Defect formation energy and maximum shift of a host atom for a set of tin interstitials

The following table collects calculated values of the defect formation energy and maximum shift of a host atom for 10 tin interstitials. Each value was obtained with PET-MAD-S 1.6, as implemented in UPET.

\begin{tabular}{lrrrr}
\hline
crystal & crystal structure & defect & defect formation energy (eV) & max. shift of a host atom (Å) \\
\hline
Sn & P6\_3/mmc & Sn interstitial, cell of 33 atoms & 1.99 & 1.98 \\
YNbNi2Sn2 & R3m & Sn interstitial, cell of 25 atoms & 2.22 & 2.42 \\
AuSn2 & fluorite & Sn interstitial, cell of 25 atoms & 2.22 & 0.12 \\
SnSe & rock salt & Sn interstitial, cell of 33 atoms & 2.61 & 0.46 \\
Cu2ZnSnS4 & I-4 & Sn interstitial, cell of 33 atoms & 2.73 & 1.86 \\
GeSn & zinc blende & Sn interstitial, cell of 33 atoms & 2.76 & 0.15 \\
Si2GeSn & Pmm2 & Sn interstitial, cell of 33 atoms & 3.67 & 2.32 \\
Si3Ge4Sn & Amm2 & Sn interstitial, cell of 33 atoms & 4.13 & 1.28 \\
Si2GeSnC2 & P3m1 & Sn interstitial, cell of 25 atoms & 5.62 & 2.17 \\
Si4SnC5 & I-4m2 & Sn interstitial, cell of 51 atoms & 11.48 & 1.12 \\
\hline
\end{tabular}

The defect formation energy ranges from 1.99 eV for the Sn interstitial in Sn to 11.48 eV for the Sn interstitial in Si4SnC5. In this table, the maximum shift of a host atom and the defect formation energy show no clear relation. The mean defect formation energy is 6.22 eV for the 4 crystals that contain silicon. It is 2.42 eV for all other crystals in the table.